Data on point defects in crystals that contain silicon: outward shift of the neighbours and maximum shift of a host atom

Calculated with PET-MAD-S 1.6 in UPET 0.3.1, the outward shift of the neighbours and maximum shift of a host atom of 12 point defects in crystals that contain silicon are set out below.

| crystal | crystal structure | defect | mean outward shift of neighbours (Å) | max. shift of a host atom (Å) |
|---|---|---|---|---|
| Si7C | Amm2 | Si vacancy (site 2 of 5), cell of 31 atoms | -0.448 | 1.376 |
| SiGe | Imm2 | Ge vacancy, −1% biaxial strain in the (001) plane, cell of 31 atoms | -0.244 | 0.440 |
| Si3Ge3N8 | Cc | Si-on-Ge antisite (site 2 of 3), cell of 28 atoms | -0.078 | 0.090 |
| SiGe2Pb | P3m1 | Si-on-Ge antisite (next to 3 Ge and 1 Pb), cell of 32 atoms | -0.048 | 0.063 |
| TiWSi4 | F222 | W vacancy, cell of 35 atoms | -0.040 | 0.137 |
| ZrTi3Si8 | Amm2 | Si vacancy (next to 6 Si, 4 Ti and 2 Zr), cell of 35 atoms | -0.026 | 0.179 |
| SrSi2 | P4_332 | Si vacancy, cell of 23 atoms | -0.021 | 0.455 |
| HfPdSi | Pnma | Pd-on-Hf antisite, cell of 24 atoms | -0.015 | 0.051 |
| PtSiS | P2_13 | Si vacancy, cell of 23 atoms | 0.056 | 0.139 |
| HfTiSi4 | Amm2 | Ti-on-Si antisite (site 4 of 4), cell of 30 atoms | 0.059 | 0.138 |
| Si2GeC | P-4m2 | Ge-on-Si antisite (next to 2 C), cell of 32 atoms | 0.060 | 0.080 |
| Si7Ge | Cm | Ge vacancy, cell of 31 atoms | 0.414 | 0.665 |

Judged from this table, outward shift of the neighbours and maximum shift of a host atom are not related in any obvious manner. Of the crystals listed, the Ge vacancy in Si7Ge has the largest outward shift of the neighbours (0.414 Å) and the Si vacancy in Si7C the smallest outward shift of the neighbours (-0.448 Å).